We calculated the mean nearest-neighbour distance, Young's modulus and elastic constant C12 of 8 crystals that contain strontium with PET-OMat-S, using UPET, and collected the results in the table.

| crystal | structure | mean nearest-neighbour distance (Å) | Young's modulus (GPa) | C12 (GPa) |
|---|---|---|---|---|
| RbSr3AsSe2 | P4/mmm | 3.1023 | 38.8 | 5.1 |
| Sr2MnFeO6 | Fm-3m | 2.0999 | 196.7 | 73.7 |
| SrTiNi2As2 | R3m | 2.4630 | 106.8 | 53.7 |
| Sr2TaGaO6 | Fm-3m | 2.1588 | 220.5 | 110.9 |
| SrZnCuGe2 | I-4m2 | 2.7025 | 88.9 | 25.4 |
| Sr2SbCl | P3m1 | 3.0790 | 19.6 | 15.2 |
| BaSrZr2O6 | P4/mmm | 2.2660 | 222.9 | 77.9 |
| BaSrPt2P2 | P-3m1 | 2.7208 | 83.3 | 85.4 |

Compare the Young's modulus and mean nearest-neighbour distance columns: a higher Young's modulus tends to go with a smaller mean nearest-neighbour distance. Not every pair follows this. For BaSrZr2O6 and Sr2MnFeO6 the Young's modulus is 222.9 GPa and 196.7 GPa, and the mean nearest-neighbour distance is 2.2660 Å and 2.0999 Å, so BaSrZr2O6 has the higher Young's modulus but the larger mean nearest-neighbour distance. BaSrZr2O6 has the highest Young's modulus, 222.9 GPa, and Sr2SbCl the lowest, 19.6 GPa.